**Crystals that contain magnesium compared by band gap, volume per atom and effective electron mass**

Here are 7 crystals that contain magnesium with their band gap, volume per atom and effective electron mass. The values come from PBEsol+D3(BJ) calculations run in SIESTA. Mean atomic mass is just worked out from the formula, so it isn't a computed result like the other columns.

```
crystal    structure  band gap (eV)  mean atomic mass (u)  volume per atom (Å³)  electron mass (mₑ)
Mg3ZnO4        Pm-3m          2.441                    25                 9.319               0.275
KMgP          P4/nmm          2.048                    31                23.268               0.282
Na2MgSeS  I2_12_12_1          2.606                    36                25.036               0.262
KMgAs         P4/nmm          1.500                    46                24.948               0.153
CaMg2As2       P-3m1          1.134                    48                22.203               0.344
MgCd4Se5       I-4m2          1.014                    87                27.502               0.092
MgHgSe2        P-4m2          0.825                    96                27.299               0.087
```

Broadly, the crystals with a larger band gap are the ones with a lower mean atomic mass, though there are exceptions. It doesn't hold for Na2MgSeS and Mg3ZnO4. With 2.606 eV against 2.441 eV, Na2MgSeS has the larger band gap of the two, yet its mean atomic mass (36 u) is higher than that of Mg3ZnO4 (25 u). At the top end for band gap is Na2MgSeS with 2.606 eV. At the bottom is MgHgSe2 with 0.825 eV.